The table holds calculated volume per atom and density. It covers 17 crystals that contain oxygen. The method is PBE, and the program is VASP. Unlike the other columns, the mean atomic mass needs no calculation. It is fixed by the formula.

```
crystal  structure  mean atomic mass (u)  volume per atom (Å³)  density (g/cm³)
Ba7O          R-3m                122.16                 52.54             3.86
In2Te2O       Imm2                100.17                 33.22             5.01
BiSb2O2     I4/mmm                 96.90                 20.10             8.01
LuYO         P-3m1                 93.29                 23.09             6.71
SnBiO2      P6/mmm                 89.92                 21.52             6.94
LaYO         P-6m2                 81.27                 24.99             5.40
HfTeO4      P6/mmm                 61.68                 16.65             6.15
In2GeO3      P-4m2                 58.38                 13.89             6.98
FeBiO4       F-43m                 54.80                 11.78             7.72
Ga2SnO3      P-3m1                 51.03                 14.72             5.76
Ga2GeO2   P4_2/mmc                 48.81                 14.27             5.68
Cu3O2        P-3m1                 44.53                 10.28             7.19
KGeO          P6mm                 42.58                 31.87             2.22
HfSi2O6      P-3m1                 36.74                  9.07             6.73
ZrO3        P2_1/m                 34.81                 12.74             4.54
Be2CdO3     Cmc2_1                 29.74                  9.32             5.30
Mg2O         P-3m1                 21.54                 13.70             2.61
```

- Where the mean atomic mass is higher, the volume per atom is usually larger too.
- HfTeO4 and KGeO run against this tendency. The mean atomic mass of HfTeO4 is higher, at 61.68 u against 42.58 u. Yet its volume per atom is smaller, at 16.65 Å³ against 31.87 Å³.
- A further case runs against the tendency. For BiSb2O2, the mean atomic mass is 96.90 u, and for LaYO it is 81.27 u. The volume per atom of BiSb2O2 is smaller, at 20.10 Å³ compared to 24.99 Å³ for LaYO.